I ran rev-vdW-DF2 calculations in Quantum ESPRESSO for 10 crystals of space group P3m1, and the table collects their formation energy and density of states near the Fermi level.

```
crystal,formation energy (eV/atom),DOS within 0.2 eV of the Fermi level (states/eV per atom)
HfMoTe3Se,-0.5586,0.300
NbSi3Ge2C2,0.1336,0.373
MgGe2SnTe5,-0.2424,0.623
TaWTeS3,-0.8346,0.456
Re2TeSe2S,-0.0670,0.829
InB3As2N2,0.6922,0.149
HfMoTeSe3,-0.7157,0.371
PtMoTe3Se,-0.1694,0.421
ScBN2,-0.6780,0.143
Sn2SeS3,-0.1978,0.396
```

Of all entries, Re2TeSe2S has the highest density of states near the Fermi level, at 0.829 states/eV per atom, and ScBN2 has the lowest, at 0.143 states/eV per atom. Between density of states near the Fermi level and formation energy there is no clear pattern in this table.